We report the minimum direct gap, electron affinity and ionisation energy of 8 films that contain oxygen. Each value was calculated with HSE06@PBE, as implemented in GPAW. The calculations start from structures previously relaxed with PBEsol.

```
crystal         crystal structure                    film  minimum direct gap (eV)  electron affinity (eV)  ionisation energy (eV)
MgZnCdO3(010)                  Cm                   5.0 Å                      3.2                     3.8                    6.91
NbAlO4(001)                  C2/m                   6.2 Å                      5.8                     2.4                    8.10
LiBeBO3(010)                  P-1                   7.9 Å                      6.4                     1.2                    7.47
ZrSiO4(100)                 I-4m2                   3.7 Å                      5.8                     3.0                    8.59
ZnWO4(001)                   P2/c                   9.8 Å                      4.9                     4.3                    9.05
SnO2(0001)                 P3_221                  10.4 Å                      3.3                     5.4                    8.70
Zr2Hf3O10(001)                  –  8 Å, Zr at the surface                      4.9                     1.4                    6.29
HfSnO4(100)                  Cmmm                  13.6 Å                      3.3                     5.6                    8.77
```

A larger minimum direct gap is, in most cases, accompanied by a smaller electron affinity. ZrSiO4(100) departs from this trend. Its minimum direct gap is larger than that of Zr2Hf3O10(001) (5.8 eV against 4.9 eV), yet its electron affinity is larger (3.0 eV against 1.4 eV). The largest minimum direct gap in the set belongs to LiBeBO3(010), at 6.4 eV, while MgZnCdO3(010) has the smallest minimum direct gap, at 3.2 eV.